# Computed c-axis product of resistivity and mean free path, volume per atom and density for crystals that contain ruthenium

For 12 crystals that contain ruthenium, we calculated the c-axis product of resistivity and mean free path, volume per atom and density. The calculations used PBE and were carried out in VASP 6.6.1.

| crystal | c-axis product of resistivity and mean free path (×10⁻¹⁶ Ω m²) | volume per atom (Å³) | density (g/cm³) |
|---|---|---|---|
| RuRe (WC type) | 5.1 | 14.324 | 16.7 |
| PdRu (P4/mmm) | 3.4 | 14.465 | 11.9 |
| CoRhRu2 (P-6m2) | 8.1 | 13.141 | 11.5 |
| CoRu2Mo (P-6m2) | 6.4 | 13.666 | 10.8 |
| CoCuRu (I4mm) | 9.8 | 12.248 | 10.1 |
| Al2Ni2PtRu (P4mm) | 14.3 | 12.968 | 10.0 |
| Al3NiPtRu (P4mm) | 31.6 | 13.453 | 9.0 |
| TiNbCoRu (P4mm) | 14.1 | 14.625 | 8.5 |
| Sc2AlRu3 (P-3m1) | 10.2 | 15.544 | 7.5 |
| ZrCoRuSi2 (I-4m2) | 9.8 | 14.678 | 7.0 |
| ZrNiRuSi2 (I-4m2) | 8.9 | 14.698 | 6.9 |
| Ti2AlRu (P4/mmm) | 15.7 | 15.355 | 6.1 |

There is a clear tendency here. The c-axis product of resistivity and mean free path is usually smaller when the density is higher. Al2Ni2PtRu and ZrNiRuSi2 break the pattern. The density of Al2Ni2PtRu, 10.0 g/cm³, is higher than the 6.9 g/cm³ of ZrNiRuSi2. Even so, its c-axis product of resistivity and mean free path is larger: 14.3 ×10⁻¹⁶ Ω m² against 8.9 ×10⁻¹⁶ Ω m². Al3NiPtRu and ZrCoRuSi2 likewise do not fit. The density of Al3NiPtRu (9.0 g/cm³) is higher than that of ZrCoRuSi2 (7.0 g/cm³). The c-axis product of resistivity and mean free path of Al3NiPtRu (31.6 ×10⁻¹⁶ Ω m²) is nevertheless larger than that of ZrCoRuSi2 (9.8 ×10⁻¹⁶ Ω m²).